Calculated density of states near the Fermi level, change in volume per atom and distance to the site's neighbours, point defects in crystals that contain ruthenium

This data set holds 8 point defects in crystals that contain ruthenium with their density of states near the Fermi level, change in volume per atom and distance to the site's neighbours, all calculated with r2SCAN using the unnamed plane-wave code.

```
crystal      crystal structure                      defect  DOS within 0.4 eV of the Fermi level (states/eV per atom)  change in volume (%)  mean distance to neighbours (Å)
Sr2RuO4                 I4/mmm  Bi-doped, cell of 35 atoms                                                      0.377                  4.09                             2.10
LaRu4P12                  Im-3  Ni-doped, cell of 34 atoms                                                      0.134                 -0.60                             2.34
V15Ru                    Pm-3m  Cr-doped, cell of 32 atoms                                                      1.368                 -0.52                             2.54
CaRu4Sn6                 I-42m  Al-doped, cell of 33 atoms                                                      0.711                 -0.86                             2.64
Ru                         hcp                    2.78% Ag                                                      0.773                  0.61                             2.73
ScRu                 CsCl type                    6.25% Zr                                                      0.761                  0.33                             2.75
Al3Ru2                  I4/mmm  Ga-doped, cell of 45 atoms                                                      0.284                  0.03                             2.77
Al6Ni3PtRu2             P4/mmm  Ag-doped, cell of 48 atoms                                                      0.361                  0.60                             2.78
```

The density of states near the Fermi level was highest for Cr-doped V15Ru and lowest for Ni-doped LaRu4P12, with values of 1.368 states/eV per atom and 0.134 states/eV per atom. Knowing the change in volume per atom of a crystal here gave no clear indication of its density of states near the Fermi level.